Calculated mean nearest-neighbour distance, maximum zone-centre phonon frequency without LO shift and elastic constant C12 of crystals of space group R3m that contain selenium

Please find below the mean nearest-neighbour distance, maximum zone-centre phonon frequency without LO shift and elastic constant C12 of 11 crystals of space group R3m that contain selenium, which I calculated with PET-MAD-S 1.6 in UPET 0.3.1.

| crystal | mean nearest-neighbour distance (Å) | max. phonon at Γ, no LO shift (cm⁻¹) | C12 (GPa) |
|---|---|---|---|
| NaBiTeSe | 3.040 | 152.2 | 20 |
| NaSbTeSe | 2.988 | 174.5 | 21 |
| CdSnTeSe | 2.930 | 142.7 | 36 |
| NaAsTeSe | 2.848 | 219.8 | 35 |
| GeSnTeSe | 2.828 | 177.3 | 16 |
| ZnHg3Te3Se | 2.699 | 211.4 | 32 |
| Zn4Te3Se | 2.572 | 217.4 | 32 |
| Zn6CdTe4Se3 | 2.552 | 229.3 | 32 |
| Mg3Hg2SeS4 | 2.502 | 368.6 | 45 |
| Zn5Cd2Se7 | 2.478 | 241.2 | 41 |
| Cu5SeS4 | 2.241 | 332.8 | 76 |

The elastic constant C12 is highest for Cu5SeS4 and lowest for GeSnTeSe, at 76 GPa and 16 GPa. The elastic constant C12 and the mean nearest-neighbour distance tend to move in opposite directions: crystals with a higher elastic constant C12 mostly show a smaller mean nearest-neighbour distance.

This does not hold for CdSnTeSe and ZnHg3Te3Se. The elastic constant C12 of CdSnTeSe is higher, at 36 GPa against 32 GPa, but its mean nearest-neighbour distance is larger, at 2.930 Å against 2.699 Å. For NaAsTeSe 35 GPa, NaSbTeSe 21 GPa, NaBiTeSe 20 GPa, in which one element is replaced by the next one down its group, the elastic constant C12 falls each time.